Included here are 10 point defects in crystals that contain hafnium, each with its change in volume per atom and distance to the site's neighbours. The calculations were carried out in CP2K 2026.2 at the PBE level.

```
crystal	crystal structure	defect	change in volume (%)	mean distance to neighbours (Å)
ZrHf3Se8	P-4m2	6.25% Cl	-1.2	2.755
ZrHfAl4C5	R3m	6.67% N	-0.8	2.054
HfTi3AlN3	P-3m1	5.56% O	0.1	2.231
Hf2CN	C2/m	25% O	0.2	2.336
Hf2GeO6	C222	4.17% N	0.6	2.022
Zr2HfN3	P-3m1	8.33% F	1.3	2.452
SrHfSb2Te2	Pmm2	P-doped, −0.75% biaxial strain in the (100) plane, cell of 24 atoms	1.3	3.394
Hf6TaC7	C2/m	14.3% B	1.7	2.356
HfWO5	Pmm2	10% N	2.2	2.027
HfTiSn2S8	C2/m	Br-doped, cell of 24 atoms	2.7	2.891
```

Sorting by distance to the site's neighbours does not bring the values of change in volume per atom into any recognisable order. Hf2GeO6 with 4.17% N and HfWO5 with 10% N have nearly the same distance to the site's neighbours (2.022 Å and 2.027 Å) but clearly different values of change in volume per atom (0.6 % and 2.2 %).